# Calculated formation energy, mean nearest-neighbour distance and density of crystals that contain scandium

We calculated the formation energy, mean nearest-neighbour distance and density of 10 crystals that contain scandium with SevenNet-0 as implemented in SevenNet, and the values are collected in the table. The mean atomic mass in the table was obtained from the chemical formula and was not a result of the calculations. Whether all of these crystals can actually be made was not addressed by the calculations, and some of them exist only on paper.

| crystal | structure | formation energy (eV/atom) | mean atomic mass (u) | mean nearest-neighbour distance (Å) | density (g/cm³) |
|---|---|---|---|---|---|
| Sc2TiSiO7 | Cm | -3.27 | 25.26 | 1.79 | 3.3 |
| Na3ScF6 | Fm-3m | -3.15 | 22.79 | 2.23 | 2.5 |
| Sc2AlGaO6 | P-6m2 | -3.02 | 28.26 | 1.95 | 4.3 |
| ErScP2O8 | I-4m2 | -3.01 | 33.51 | 1.67 | 4.9 |
| Sc2Cd3SnO8 | Cm | -2.00 | 48.13 | 2.11 | 5.5 |
| Sc2CO | P-6m2 | -1.77 | 29.48 | 2.22 | 3.4 |
| ScAgSO | I-4m2 | -1.42 | 50.22 | 2.36 | 5.2 |
| YSc3Al3In2N9 | P31m | -1.09 | 36.69 | 2.16 | 5.4 |
| ScZn2Ge2 | I4/mmm | -0.27 | 64.20 | 2.60 | 6.1 |
| ScBSb2 | Amm2 | -0.05 | 74.82 | 2.39 | 5.8 |

The density was highest for ScZn2Ge2 (6.1 g/cm³) and lowest for Na3ScF6 (2.5 g/cm³). A tendency was seen for the density to be higher in crystals with a higher mean atomic mass. Compared with Sc2AlGaO6, Sc2CO had a higher mean atomic mass (29.48 u against 28.26 u) but a lower density (3.4 g/cm³ against 4.3 g/cm³), contrary to the trend. Sc2CO has heavier atoms than Sc2AlGaO6 but is still less dense. The reason is that its atoms take up more room, at 14.51 Å³ per atom compared with 10.97 Å³.